The volume per atom and formation energy of crystals of three elements

In the following table I have gathered the volume per atom and formation energy of 7 crystals of three elements, which were obtained from LDA calculations carried out in SIESTA. Unlike the other columns, the mean atomic mass was not calculated but taken from the formula of each crystal.

| crystal | structure | volume per atom (Å³) | formation energy (eV/atom) | mean atomic mass (u) |
|---|---|---|---|---|
| Hg6TeS5 | P31m | 26.19 | -0.31 | 124.29 |
| TaNb7N8 | Fmm2 | 10.53 | -1.79 | 58.96 |
| BiSb7Te12 | R3m | 31.16 | -0.14 | 129.62 |
| ScInAg2 | Heusler | 17.99 | -0.40 | 93.88 |
| WMoN2 | P-6m2 | 9.80 | -0.96 | 76.95 |
| TiAl3N4 | Pm-3m | 8.50 | -1.84 | 23.11 |
| Al2CoIr | Heusler | 12.13 | -0.86 | 76.28 |

At 31.16 Å³, the volume per atom of BiSb7Te12 is the largest in the table, whereas TiAl3N4 has the smallest volume per atom, with 8.50 Å³. Crystals with a larger volume per atom tend to have a higher formation energy as well, although this is a general tendency and not a strict rule.

One exception can be seen when comparing TaNb7N8 with WMoN2. Although TaNb7N8 has the larger volume per atom (10.53 Å³ against 9.80 Å³), its formation energy of -1.79 eV/atom is lower than that of WMoN2, which is -0.96 eV/atom. The 3 crystals that contain nitrogen have a mean volume per atom of 9.61 Å³, compared with 21.87 Å³ for the rest.